For 18 crystals that contain magnesium, the net spin moments per atom were calculated with PBE+U using VASP 6.6.1, and the results are collected in the following table. Unlike the other columns, the mean atomic mass is not calculated but is fixed by the chemical formula.

<table>
<tr><th>crystal</th><th>structure</th><th>net moment per atom (μB)</th><th>mean atomic mass (u)</th></tr>
<tr><td>Eu4MgTl</td><td>Fmmm</td><td>4.981</td><td>139.4</td></tr>
<tr><td>Ba5Eu4Mg4</td><td>I4/m</td><td>2.444</td><td>107.1</td></tr>
<tr><td>Gd2Mg2AlSi4</td><td>Cmce</td><td>1.579</td><td>55.8</td></tr>
<tr><td>MgMnCd3O6</td><td>R-3c</td><td>0.000</td><td>46.6</td></tr>
<tr><td>Mg3TlNiO6</td><td>R-3c</td><td>0.091</td><td>39.3</td></tr>
<tr><td>Rb3MgCo2F9</td><td>P4/mmm</td><td>0.000</td><td>38.0</td></tr>
<tr><td>CsMgVF6</td><td>Imma</td><td>0.222</td><td>35.8</td></tr>
<tr><td>MgZr2MnO6</td><td>R3</td><td>0.000</td><td>35.8</td></tr>
<tr><td>SrMg3Ni2O6</td><td>Cm</td><td>0.000</td><td>31.2</td></tr>
<tr><td>Ca2Mg2Fe6O13</td><td>Pm</td><td>0.435</td><td>29.2</td></tr>
<tr><td>MgVNiO4</td><td>Cmcm</td><td>0.000</td><td>28.3</td></tr>
<tr><td>MgV2CoO7</td><td>C2</td><td>0.000</td><td>27.0</td></tr>
<tr><td>Mg2Ni2OF6</td><td>Fd-3m</td><td>0.000</td><td>26.9</td></tr>
<tr><td>MgCr3O7</td><td>R-3</td><td>0.545</td><td>26.6</td></tr>
<tr><td>Na4MgNi3F12</td><td>Cmmm</td><td>0.100</td><td>26.0</td></tr>
<tr><td>MgCr2Si2O8</td><td>P-3c1</td><td>0.462</td><td>24.0</td></tr>
<tr><td>Mg4MnO5</td><td>P3m1</td><td>0.500</td><td>23.2</td></tr>
<tr><td>Mg3CrO5</td><td>P4/nmm</td><td>0.222</td><td>22.8</td></tr>
</table>

Sorting the crystals by mean atomic mass reveals no consistent pattern in their net spin moment per atom. The 12 crystals that contain oxygen have a mean net spin moment per atom of 0.188 μB, compared with 1.554 μB for the others.